**Calculated band gap and formation energy of crystals that contain sodium**

For 15 crystals that contain sodium, the band gap and formation energy are given in the following table. The values were obtained from calculations with PBEsol in VASP. Unlike the other values, the mean atomic mass is not a calculated result. It is taken from the formula.

| crystal | structure | band gap (eV) | formation energy (eV/atom) | mean atomic mass (u) |
|---|---|---|---|---|
| NaHgSb | P4/nmm | 0.00 | −0.22 | 115 |
| NaHfCu3Se4 | P-43m | 1.24 | −0.64 | 79 |
| Ba5NaCaLiN2 | Amm2 | 0.00 | −0.33 | 78 |
| NaSb | P2_1/c | 0.36 | −0.31 | 72 |
| NaLiFe2Sb2 | P4mm | 0.00 | −0.13 | 64 |
| Na3LiBr4 | P-43m | 4.21 | −1.59 | 49 |
| NaSrHfNbO6 | F-43m | 2.49 | −3.04 | 48 |
| Na4Fe4As3P | Pmm2 | 0.00 | −0.36 | 48 |
| NaFeSn2O6 | C2/c | 0.46 | −1.52 | 41 |
| Na4SrSeC | P-6m2 | 0.00 | 0.10 | 39 |
| Na3BrCl2 | I4/mmm | 4.56 | −1.77 | 37 |
| Na2ZnGeO4 | P-3m1 | 0.00 | −1.04 | 31 |
| Na8HfO6 | R-3 | 2.59 | −1.77 | 31 |
| NaMg14V | P-6m2 | 0.00 | 0.12 | 26 |
| CsKNaAlH6 | F-43m | 2.14 | −0.27 | 23 |

- The highest formation energy in the table is found for NaMg14V (0.12 eV/atom), and the lowest formation energy for NaSrHfNbO6 (−3.04 eV/atom).
- In general, the band gap tends to be smaller where the formation energy is higher. This is a tendency, not a strict rule.
- The trend does not hold everywhere. Compared with Na2ZnGeO4, CsKNaAlH6 has a higher formation energy (−0.27 eV/atom against −1.04 eV/atom), but its band gap is larger (2.14 eV against 0.00 eV).
- The table can be split into the 4 crystals that contain oxygen and the rest. The mean formation energy is −1.84 eV/atom for the first group and −0.49 eV/atom for the second.